For 14 crystals of space group Fm-3m, we calculated the volume per atom, maximum zone-centre phonon frequency without LO shift, minimum optical phonon frequency and density using PBEsol as implemented in VASP 6.6.1, and the results are collected here.

```
crystal    volume per atom (Å³)  max. phonon at Γ, no LO shift (cm⁻¹)  min. optical phonon at Γ (cm⁻¹)  density (g/cm³)
K3LaI6                     51.7                                153.37                              -51             3.27
K2TlBiCl6                  35.6                                269.07                              -63             3.29
Cs2InAgF6                  18.3                                471.92                               57             5.46
Cs2ScAgF6                  17.7                                502.09                               66             4.99
NaTl2RhF6                  15.1                                536.19                               38             7.11
Ba2CaMoO6                  14.6                                800.66                              -82             5.75
HgPb2TeO6                  14.4                                721.60                             -220             9.66
TiIr7                      14.1                                218.20                              104            20.54
ScPb2BiO6                  14.1                                753.55                             -184             9.02
Sr2ZrTiO6                  12.9                                843.76                             -143             5.28
HfTiPb2O6                  12.9                                831.30                             -132             9.48
Na2TaNbO6                  12.3                                954.34                             -120             5.62
Sr2TaAlO6                  11.8                                858.64                              -45             6.76
Ba2TiSiO6                  11.6                                713.07                              151             6.41
```

The maximum zone-centre phonon frequency without LO shift and the volume per atom broadly move in opposite directions: where the maximum zone-centre phonon frequency without LO shift is higher, the volume per atom is mostly smaller. NaTl2RhF6 and TiIr7 go against this trend: NaTl2RhF6 has the higher maximum zone-centre phonon frequency without LO shift of the two (536.19 cm⁻¹ against 218.20 cm⁻¹), yet its volume per atom is larger (15.1 Å³ against 14.1 Å³).

The mean volume per atom comes to 13.1 Å³ across the 8 crystals that contain oxygen, and to 25.4 Å³ across the others. Among these crystals, K3LaI6 has the largest volume per atom (51.7 Å³) and Ba2TiSiO6 the smallest (11.6 Å³).

In the phonon table, negative frequencies denote imaginary modes, which indicate that the structure is not stable in this form.